Using PBE in Quantum ESPRESSO, we calculated the substitution energy, distance to the site's neighbours and change in volume per atom of 12 indium-doped crystals, and the results are listed below.

```
crystal    crystal structure                      defect  substitution energy (eV)  mean distance to neighbours (Å)  change in volume (%)
HfTaAlC                P-3m1  In-doped, cell of 32 atoms                      0.36                            3.093                 1.020
Ta                       bcc  In-doped, cell of 32 atoms                      0.49                            2.941                 0.466
WSi2                  I4/mmm  In-doped, cell of 27 atoms                      2.45                            2.718                 2.531
MgCd2S3               P6_3mc  In-doped, cell of 36 atoms                      1.04                            2.651                 1.073
BeSnAs2                  R3m  In-doped, cell of 28 atoms                      0.15                            2.637                -0.196
ZnCd2S3                 P3m1  In-doped, cell of 24 atoms                      0.92                            2.564                 1.680
La2SnPbO6                R-3  In-doped, cell of 40 atoms                      0.62                            2.461                -1.518
ZrTiPb2O6               P4mm  In-doped, cell of 40 atoms                      0.98                            2.312                 0.252
SnO2                P4_2/mnm  In-doped, cell of 24 atoms                      2.13                            2.165                 1.674
Si3GeO8                 Cmmm  In-doped, cell of 24 atoms                      6.16                            2.071                 8.007
Si5GeN8                   Pm  In-doped, cell of 28 atoms                      5.84                            2.033                 4.825
Si3N4                 P6_3/m  In-doped, cell of 28 atoms                      5.75                            2.032                 4.969
```

The largest change in volume per atom in the table belongs to In-doped Si3GeO8 (8.007 %). The smallest change in volume per atom belongs to In-doped La2SnPbO6 (-1.518 %). In most cases, the crystals with a higher substitution energy also show a larger change in volume per atom. Exceptions exist. For In-doped MgCd2S3, the substitution energy is 1.04 eV and the change in volume per atom 1.073 %, for In-doped ZnCd2S3 they are 0.92 eV and 1.680 %, so the substitution energy of In-doped MgCd2S3 is higher while its change in volume per atom is smaller. The same happens with In-doped La2SnPbO6 and In-doped HfTaAlC: In-doped La2SnPbO6 has a higher substitution energy than In-doped HfTaAlC (0.62 eV vs. 0.36 eV) but a smaller change in volume per atom (-1.518 % vs. 1.020 %). On average, the change in volume per atom is 5.083 % for the 4 crystals that contain silicon, and 0.556 % for the others. All defects are neutral, and their energies refer to atoms exchanged with the pure elements.